Calculated ionisation energy, mean nearest-neighbour distance, electron affinity and minimum direct gap for single layers

Using VASP and the PBEsol+D3(BJ) method, we computed the ionisation energy, mean nearest-neighbour distance, electron affinity and minimum direct gap for 12 single layers, and the table gathers them in one place.

```json
[
  {"crystal": "Bi2Te3", "ionisation energy (eV)": 5.308, "mean nearest-neighbour distance (Å)": 3.0580, "electron affinity (eV)": 4.3, "minimum direct gap (eV)": 1.261},
  {"crystal": "Bi2Se3", "ionisation energy (eV)": 5.894, "mean nearest-neighbour distance (Å)": 2.8691, "electron affinity (eV)": 5.0, "minimum direct gap (eV)": 1.260},
  {"crystal": "Cs2O", "ionisation energy (eV)": 2.029, "mean nearest-neighbour distance (Å)": 2.7998, "electron affinity (eV)": 1.1, "minimum direct gap (eV)": 1.385},
  {"crystal": "CaCl2", "ionisation energy (eV)": 8.227, "mean nearest-neighbour distance (Å)": 2.7106, "electron affinity (eV)": 2.5, "minimum direct gap (eV)": 6.024},
  {"crystal": "Rb2O", "ionisation energy (eV)": 1.514, "mean nearest-neighbour distance (Å)": 2.7051, "electron affinity (eV)": 1.1, "minimum direct gap (eV)": 0.741},
  {"crystal": "CdCl2", "ionisation energy (eV)": 7.878, "mean nearest-neighbour distance (Å)": 2.6218, "electron affinity (eV)": 3.9, "minimum direct gap (eV)": 4.003},
  {"crystal": "SnS2", "ionisation energy (eV)": 6.681, "mean nearest-neighbour distance (Å)": 2.5613, "electron affinity (eV)": 5.2, "minimum direct gap (eV)": 1.829},
  {"crystal": "GaTe", "ionisation energy (eV)": 5.333, "mean nearest-neighbour distance (Å)": 2.5248, "electron affinity (eV)": 3.8, "minimum direct gap (eV)": 1.993},
  {"crystal": "Tl2O", "ionisation energy (eV)": 4.861, "mean nearest-neighbour distance (Å)": 2.5037, "electron affinity (eV)": 4.2, "minimum direct gap (eV)": 0.671},
  {"crystal": "GaSe", "ionisation energy (eV)": 5.847, "mean nearest-neighbour distance (Å)": 2.4304, "electron affinity (eV)": 3.7, "minimum direct gap (eV)": 2.248},
  {"crystal": "SiS2", "ionisation energy (eV)": 6.295, "mean nearest-neighbour distance (Å)": 2.2932, "electron affinity (eV)": 5.0, "minimum direct gap (eV)": 1.973},
  {"crystal": "Na2O", "ionisation energy (eV)": 2.492, "mean nearest-neighbour distance (Å)": 2.2794, "electron affinity (eV)": 1.5, "minimum direct gap (eV)": 0.972}
]
```

- No crystal here exceeds CaCl2 in minimum direct gap, which reaches 6.024 eV, and none falls below Tl2O, at 0.671 eV.
- The minimum direct gap and the ionisation energy are broadly linked, in that crystals with a larger minimum direct gap mostly show a higher ionisation energy.
- The tendency does not hold everywhere. Compared with SnS2, GaSe has a larger minimum direct gap (2.248 eV against 1.829 eV) but a lower ionisation energy (5.847 eV against 6.681 eV).
- On average, the minimum direct gap is 0.942 eV for the 4 crystals that contain oxygen and 2.574 eV for the remaining ones.